For 11 crystals that contain selenium, the table gives the densities of states near the Fermi level that AM05 calculations in VASP 6.6.1 yield. r2SCAN provides the relaxed crystal structures that these calculations start from. The formula alone fixes the mean atomic mass, so this column does not depend on the calculations.

| crystal | structure | DOS within 0.2 eV of the Fermi level (states/eV per atom) | mean atomic mass (u) |
|---|---|---|---|
| CdPb2Te2Se | I4/mmm | 0.12 | 143 |
| Cu2GeSe3 | Imm2 | 0.15 | 73 |
| La2MnAlSe6 | Fm-3m | 0.21 | 83 |
| HgPb2Te2Se | I4/mmm | 0.23 | 158 |
| Cs4Si3Se3 | Fmm2 | 0.27 | 85 |
| ZnCd3Se4 | R-3m | 0.33 | 90 |
| TaSbSe5 | I4mm | 0.45 | 100 |
| Pd4Se | P-42_1c | 0.47 | 101 |
| CuSbSe2 | R3m | 0.48 | 86 |
| La2TiAlSe6 | Fm-3m | 0.66 | 83 |
| La2AlFeSe6 | Fm-3m | 0.76 | 83 |

Of all entries, La2AlFeSe6 has the highest density of states near the Fermi level, at 0.76 states/eV per atom, and CdPb2Te2Se the lowest density of states near the Fermi level, at 0.12 states/eV per atom. Knowing the mean atomic mass of a crystal in this table tells us little about its density of states near the Fermi level. Splitting the table, we find a mean density of states near the Fermi level of 0.54 states/eV per atom for the 3 crystals that contain lanthanum and of 0.31 states/eV per atom for all others.